The table lists the formation energy and volume per atom of 16 crystals that contain tungsten, as calculated with PBEsol in the unnamed code.

```
crystal,structure,formation energy (eV/atom),volume per atom (Å³)
Co3IrW2,R-3m,-0.01,12.56
WSnO5,Pmc2_1,-1.70,15.99
WMo5N6,C2/m,-0.57,9.81
WMoN,R3m,-0.30,11.83
W4Mo,Fmmm,-0.01,15.62
Zn2CdWO6,Imm2,-1.46,14.94
NbAlWC,P6_3mc,-0.33,13.65
TiRu2W,P4/mmm,-0.27,14.31
IrWO5,Amm2,-1.44,12.93
Sr2CdWO6,Fm-3m,-2.38,13.78
TaWO4,P-42_1m,-2.31,11.36
HfTi2WO8,Pmm2,-2.77,17.31
VWO4,P2_1/m,-2.12,11.04
TaW2Mo,Heusler,-0.08,15.99
WGeC2,P3m1,0.59,12.39
TaW2,Fmmm,-0.07,16.22
```

HfTi2WO8 has the largest volume per atom of the table, 17.31 Å³, and WMo5N6 the smallest, 9.81 Å³. For these crystals, the volume per atom shows no clear dependence on the formation energy. It cannot be concluded from these calculations that all of the crystals can be made. Several exist only on paper.